# Band gaps of crystals of space group Cmmm that contain germanium

Using SIESTA 5.4.2, I obtained the band gaps of 6 crystals of space group Cmmm that contain germanium at the PBEsol level. These calculated values are listed in the table. For the geometries, I used structures relaxed beforehand with a different method, PBE. The mean atomic mass column requires no calculation, as it is determined by the formula of each crystal.

| crystal | band gap (eV) | mean atomic mass (u) |
|---|---|---|
| ZrGeO4 | 1.018 | 37.98 |
| HfGe3O8 | 1.313 | 43.70 |
| RuGeSe4 | 0.000 | 81.60 |
| SiGeO4 | 2.350 | 27.45 |
| MoSiGe | 0.000 | 65.55 |
| BaHfInGe2 | 0.000 | 115.18 |

Averaged over the 3 crystals that contain oxygen, the band gap is 1.560 eV. For the other crystals the mean is 0.000 eV. On the whole, the band gap falls as the mean atomic mass rises: where the mean atomic mass is higher, the band gap is mostly smaller. I find a departure from this tendency in HfGe3O8 and ZrGeO4. The mean atomic mass is 43.70 u for HfGe3O8 and 37.98 u for ZrGeO4, so it is higher for HfGe3O8, yet the band gap of HfGe3O8, 1.313 eV, is larger than the 1.018 eV of ZrGeO4.